## Computed formation energy and volume per atom for crystals of three elements

The formation energy and volume per atom of 10 crystals of three elements were calculated with PBEsol in VASP 6.6.1, and the results are collected in the following table. The mean atomic mass is not a result of the calculations but follows directly from the chemical formula.

| crystal | structure | formation energy (eV/atom) | mean atomic mass (u) | volume per atom (Å³) |
|---|---|---|---|---|
| CaIn2Se4 | I-4 | -0.86 | 83.66 | 28.010 |
| CaBe2Sb2 | P-3m1 | -0.29 | 60.32 | 21.623 |
| Cu3AuSn4 | Pmma | -0.08 | 107.81 | 19.479 |
| Nb6SiPb | Pm-3 | -0.15 | 99.09 | 17.449 |
| Ni3PtAs8 | R-3 | -0.34 | 80.88 | 16.139 |
| HfMnSi2 | Pmn2_1 | -0.60 | 72.40 | 13.959 |
| Al3NiCu8 | I-4m2 | -0.23 | 54.00 | 11.863 |
| ZrNbC2 | R-3m | -0.81 | 52.04 | 11.795 |
| Zr3Hf4N7 | R-3m | -1.98 | 77.55 | 11.532 |
| NaTi2O4 | spinel | -2.85 | 26.10 | 11.416 |

Mean atomic mass and volume per atom are positively correlated in this set: crystals whose mean atomic mass is higher mostly have a larger volume per atom. One exception concerns Ni3PtAs8 and CaBe2Sb2. The mean atomic mass is higher for Ni3PtAs8 (80.88 u) than for CaBe2Sb2 (60.32 u), whereas the volume per atom is smaller for Ni3PtAs8 (16.139 Å³) than for CaBe2Sb2 (21.623 Å³). The largest volume per atom in the table belongs to CaIn2Se4 (28.010 Å³), the smallest volume per atom to NaTi2O4 (11.416 Å³).